## Crystals that contain indium: shear modulus, band gap and elastic constant C13

Listed below are the shear modulus, band gap and elastic constant C13 of 6 crystals that contain indium. The numbers come from calculations with r2SCAN as the method and the unnamed code as the code.

| crystal | structure | shear modulus (GPa) | band gap (eV) | C13 (GPa) |
|---|---|---|---|---|
| AlIn3N4 | P3m1 | 64.47 | 0.586 | 98.9 |
| GaInO3 | P6_3/mmc | 83.00 | 2.221 | 140.8 |
| GaIn5As6 | P31m | 30.63 | 0.191 | 30.3 |
| GaIn5SbP5 | P3m1 | 30.94 | 0.000 | 33.3 |
| AlInAu2O4 | R-3m | 47.85 | 0.317 | 115.7 |
| InCu2Sb | P-6m2 | 36.72 | 0.000 | 50.4 |

The shear modulus and the band gap move mostly in the same direction: a higher shear modulus usually goes with a larger band gap. The tendency does not hold for InCu2Sb compared with GaIn5As6. With 36.72 GPa its shear modulus is higher than the 30.63 GPa of GaIn5As6, while its band gap of 0.000 eV is smaller than 0.191 eV.